Exercise: maximum gap near the Fermi level and distance to the site's neighbours for point defects in crystals that contain selenium

This exercise uses 14 point defects in crystals that contain selenium. Their maximum gap near the Fermi level and distance to the site's neighbours come from calculations with PBE in CP2K.

| crystal | crystal structure | defect | max. gap near the Fermi level (eV) | mean distance to neighbours (Å) |
|---|---|---|---|---|
| HgSe | P3_221 | Cd-doped, cell of 24 atoms | 0.764 | 2.662 |
| LuTlSe2 | R-3m | 12.5% P | 0.824 | 2.784 |
| Pb3Se2S | Immm | Ga-doped, cell of 30 atoms | 0.256 | 3.071 |
| GeAsSe | – | Ga-doped, sheet, cell of 24 atoms | 1.665 | 2.490 |
| ZnIn2Se4 | I-42m | 25% Si | 0.549 | 2.334 |
| Cd2TeSe | R3m | I-doped, cell of 28 atoms | 0.210 | 3.151 |
| HgCdSe2 | P-4m2 | Sb-doped, +0.5% biaxial strain in the (001) plane, cell of 32 atoms | 0.435 | 2.826 |
| TeSe5 | P1 | Bi-doped, cell of 30 atoms | 0.441 | 2.772 |
| HfSe2 | – | Ti-doped, sheet, cell of 36 atoms | 0.481 | 2.605 |
| HfSeS | – | I-doped, sheet, cell of 27 atoms | 1.009 | 3.027 |
| Ge2SnTeSe2 | P3m1 | 12.5% P | 0.270 | 2.867 |
| Al2GaInSe6 | Cm | 16.7% Ge | 0.524 | 2.549 |
| WSeS | – | 14.3% As, sheet | 1.551 | 2.572 |
| Bi2SeO2 | I4/mmm | Br-doped, cell of 25 atoms | 0.416 | 3.643 |

As a rule, the distance to the site's neighbours is smaller in the crystals whose maximum gap near the Fermi level is larger. The rule is not strict. Not every pair follows the trend. Take I-doped HfSeS and Ti-doped HfSe2, with a maximum gap near the Fermi level of 1.009 eV and 0.481 eV. The distance to the site's neighbours values are 3.027 Å and 2.605 Å. So the distance to the site's neighbours of I-doped HfSeS is larger, against the trend. The distance to the site's neighbours ranges from 2.334 Å for ZnIn2Se4 with 25% Si to 3.643 Å for Br-doped Bi2SeO2.